# Data brief on hafnium-doped crystals that contain nitrogen: change in volume per atom and maximum gap near the Fermi level

Below are the change in volume per atom and maximum gap near the Fermi level of 7 hafnium-doped crystals that contain nitrogen, each calculated with PBE using VASP.

| crystal | crystal structure | defect | change in volume (%) | max. gap near the Fermi level (eV) |
|---|---|---|---|---|
| YSc2AlN4 | P2/m | Hf-doped, cell of 32 atoms | -2.008 | 0.30 |
| Sc2InN3 | P-3m1 | Hf-doped, cell of 36 atoms | 0.104 | 0.48 |
| ScAlN2 | P4/mmm | Hf-doped, +2% biaxial strain in the (001) plane, cell of 32 atoms | 0.158 | 0.77 |
| TaNbN2 | Imm2 | Hf-doped, cell of 36 atoms | 0.418 | 0.42 |
| ScInN2 | R-3m | Hf-doped, cell of 28 atoms | 0.576 | 1.82 |
| ScAl3N4 | Cm | Hf-doped, cell of 32 atoms | 0.642 | 2.95 |
| Si3Ge3N8 | R3 | Hf-doped, cell of 28 atoms | 4.032 | 2.39 |

Crystals with a larger maximum gap near the Fermi level mostly have a larger change in volume per atom as well, though not in every case. Hf-doped Sc2InN3 and Hf-doped TaNbN2 do not fit the tendency. With 0.48 eV against 0.42 eV, Hf-doped Sc2InN3 has the larger maximum gap near the Fermi level, while its change in volume per atom of 0.104 % is smaller than the 0.418 % of Hf-doped TaNbN2. For maximum gap near the Fermi level, the range runs from 0.30 eV for Hf-doped YSc2AlN4 up to 2.95 eV for Hf-doped ScAl3N4.